Table of defect formation energy, maximum shift of a host atom and outward shift of the neighbours for point defects in crystals that contain tin

Below are the defect formation energy, maximum shift of a host atom and outward shift of the neighbours of 6 point defects in crystals that contain tin, all calculated with PET-OMat-S using UPET.

```
crystal   crystal structure                                              defect  defect formation energy (eV)  max. shift of a host atom (Å)  mean outward shift of neighbours (Å)
Si3GeSn2               P3m1                 Sn-on-Ge antisite, cell of 24 atoms                          0.08                           0.15                                 0.117
Zr3Sn                 Fm-3m  Sn-on-Zr antisite (next to 8 Zr), cell of 32 atoms                         −0.94                           0.13                                −0.053
CaLaSn             P6_3/mmc                 Sn-on-Ca antisite, cell of 36 atoms                          0.11                           0.32                                −0.110
Ge3Sn                  P3m1   Ge-on-Sn antisite (site 2 of 2), cell of 32 atoms                         −0.14                           0.12                                −0.119
Si13Sn                  R3m        Si vacancy (site 12 of 13), cell of 41 atoms                          3.63                           0.80                                −0.367
Si7Sn3                  R3m          Sn vacancy (site 3 of 3), cell of 29 atoms                          2.58                           0.62                                −0.562
```

The outward shift of the neighbours is largest for the Sn-on-Ge antisite in Si3GeSn2 (0.117 Å) and smallest for the Sn vacancy in Si7Sn3 (−0.562 Å). Crystals with a higher defect formation energy mostly have a smaller outward shift of the neighbours. The tendency does not hold for the Sn-on-Ge antisite in Si3GeSn2 and the Sn-on-Zr antisite in Zr3Sn. With 0.08 eV against −0.94 eV, the Sn-on-Ge antisite in Si3GeSn2 has the higher defect formation energy, but its outward shift of the neighbours, 0.117 Å, is larger than that of the Sn-on-Zr antisite in Zr3Sn, −0.053 Å. All defects here are neutral. Their energies refer to atoms exchanged with the pure elements.